## Computed minimum direct gaps of crystals of four elements

I ran rSCAN calculations in GPAW for 12 crystals of four elements, and the table gives the minimum direct gaps that came out of them. The crystal structures used here had already been relaxed with HSE06. The mean atomic mass is given by the formula and does not depend on the calculations.

| crystal | structure | minimum direct gap (eV) | mean atomic mass (u) |
|---|---|---|---|
| CaNbNO2 | P4mm | 2.454 | 35.80 |
| Ba2ZrSnO6 | P4/mmm | 3.378 | 58.06 |
| AlGaIn2N4 | Cmmm | 1.143 | 47.80 |
| AlAgHg2S4 | I-42m | 0.958 | 83.03 |
| Au2SiPbS4 | I222 | 1.833 | 94.68 |
| Li6PIO5 | F-43m | 6.129 | 21.50 |
| SrNbNO2 | P4mm | 2.504 | 45.31 |
| Zn2SiSnO6 | R3 | 2.918 | 37.35 |
| SrAu2SiS4 | I222 | 2.246 | 79.74 |
| Zr4PdPt3Ge4 | P-43m | 1.072 | 112.26 |
| Li6PBrO5 | F-43m | 6.128 | 17.89 |
| BaNbNO2 | P4mm | 2.281 | 55.25 |

As a tendency, the minimum direct gap falls as the mean atomic mass rises in this table. The tendency does not hold for Ba2ZrSnO6 and CaNbNO2. The mean atomic mass of Ba2ZrSnO6 is 58.06 u and that of CaNbNO2 is 35.80 u, but the minimum direct gap of Ba2ZrSnO6, 3.378 eV, is larger than the 2.454 eV of CaNbNO2.

Comparing SrAu2SiS4 with AlGaIn2N4 gives another exception. With 79.74 u against 47.80 u, the mean atomic mass of SrAu2SiS4 is higher, whereas its minimum direct gap is larger: 2.246 eV against 1.143 eV. Of all the crystals here, Li6PIO5 has the largest minimum direct gap (6.129 eV), while AlAgHg2S4 has the smallest (0.958 eV). The series CaNbNO2 2.454 eV, SrNbNO2 2.504 eV, BaNbNO2 2.281 eV differs in a single element, taken from successive rows of one group, yet the minimum direct gap does not move steadily one way. If I take the 7 crystals that contain oxygen, their minimum direct gaps average 3.685 eV. For the rest of the table the average is 1.450 eV.